# Gap between filled and empty levels, maximum shift of a host atom and defect formation energy of point defects in crystals that contain tin

We calculate the gap between filled and empty levels, maximum shift of a host atom and defect formation energy of 9 point defects in crystals that contain tin with r2SCAN, running VASP, and collect the results in this table.

```
crystal    crystal structure                                             defect  gap between filled and empty levels (eV)  max. shift of a host atom (Å)  defect formation energy (eV)
K5SnAs3               P2_1/c                  Sn interstitial, cell of 37 atoms                                       0.4                            1.8                           1.3
Si11Sn                    Cm       Si vacancy (site 10 of 11), cell of 23 atoms                                       0.0                            1.7                           2.6
PdSnS                 Pca2_1                  Sn interstitial, cell of 25 atoms                                       0.0                            1.2                           4.3
Si4SnC5                   Cm                  Sn interstitial, cell of 31 atoms                                       0.0                            1.2                          13.2
Si5SnC6                 P31m          C vacancy (site 3 of 3), cell of 35 atoms                                       0.0                            0.5                           3.9
ZrSnSe2S2                 Cm                 S-on-Sn antisite, cell of 24 atoms                                       0.2                            0.3                           2.6
Sn3N4                  Fd-3m         Sn vacancy (6-fold site), cell of 27 atoms                                       0.0                            0.2                           7.6
Si5GeSn2                Amm2                Sn-on-Ge antisite, cell of 32 atoms                                       0.2                            0.1                           0.6
SiGeSnN4                  Pm  Ge-on-Si antisite (site 1 of 2), cell of 28 atoms                                       2.2                            0.1                           2.5
```

The Sn interstitial in Si4SnC5 has the highest defect formation energy in the table, at 13.2 eV, and the Sn-on-Ge antisite in Si5GeSn2 has the lowest, at 0.6 eV. The defect formation energy and the gap between filled and empty levels tend to move in opposite directions: a higher defect formation energy usually comes with a smaller gap between filled and empty levels. The Ge-on-Si antisite in SiGeSnN4 and the Sn-on-Ge antisite in Si5GeSn2 run against this tendency: the Ge-on-Si antisite in SiGeSnN4 has the higher defect formation energy (2.5 eV against 0.6 eV), yet its gap between filled and empty levels is larger (2.2 eV against 0.2 eV).

Neutral defects only: the energies count atoms as exchanged with the pure elements.